Crystals of space group R-3m that contain carbon: lattice parameter a, density and density of states near the Fermi level

The table lists the lattice parameter a, density and density of states near the Fermi level of 7 crystals of space group R-3m that contain carbon, calculated with LDA in the unnamed code. Unlike the other columns, the mean atomic mass comes from the formula, not from the calculations.

| crystal | a (Å) | density (g/cm³) | mean atomic mass (u) | DOS within 0.2 eV of the Fermi level (states/eV per atom) |
|---|---|---|---|---|
| TiWC2 | 3.02 | 10.81 | 64 | 0.310 |
| HfWC2 | 3.13 | 14.76 | 97 | 0.275 |
| YTaC2 | 3.25 | 9.69 | 73 | 0.171 |
| Au4C3 | 3.19 | 14.21 | 118 | 0.420 |
| ZrWC2 | 3.15 | 11.20 | 75 | 0.282 |
| Ti5Al2C3 | 3.02 | 4.34 | 33 | 0.306 |
| Tl4C3 | 3.79 | 11.05 | 122 | 0.177 |

Crystals with a larger lattice parameter a mostly have a higher mean atomic mass. Compare YTaC2 and HfWC2: YTaC2 has the larger lattice parameter a (3.25 Å, 3.13 Å), but the lower mean atomic mass (73 u, 97 u). Across TiWC2 3.02 Å, ZrWC2 3.15 Å, HfWC2 3.13 Å, where one element moves down its group, the lattice parameter a shows no steady trend.

Densities from LDA are usually slightly too high, since its volumes are usually slightly smaller than measured.